### Calculated Drude plasma energy, c-axis product of resistivity and mean free path and entropy at 298 K of crystals of space group P4/mmm that contain rhodium

For 8 crystals of space group P4/mmm that contain rhodium, I computed the Drude plasma energy, c-axis product of resistivity and mean free path and entropy at 298 K with VASP 6.6.1 at the PBEsol level, and the results are collected in the following table.

```
crystal	Drude plasma energy (eV)	c-axis product of resistivity and mean free path (×10⁻¹⁶ Ω m²)	entropy at 298 K (J/(K·mol of atoms))
Al2RhIr	4.61	20.33	26
TaCo2Rh	4.64	9.21	30
NbCo2Rh	4.85	8.60	29
NbAlRh2	6.31	8.33	29
CuRh	6.81	5.54	33
NbRh	7.73	5.53	35
PdRh	7.83	3.69	34
PtRh	9.09	3.14	35
```

The table shows a general trend of higher entropies at 298 K in crystals with higher Drude plasma energies. The tendency does not hold for NbAlRh2 and TaCo2Rh. The Drude plasma energy is 6.31 eV for NbAlRh2 and 4.64 eV for TaCo2Rh, so it is higher for NbAlRh2, whereas the entropy at 298 K of NbAlRh2 (29 J/(K·mol of atoms)) is lower than that of TaCo2Rh (30 J/(K·mol of atoms)).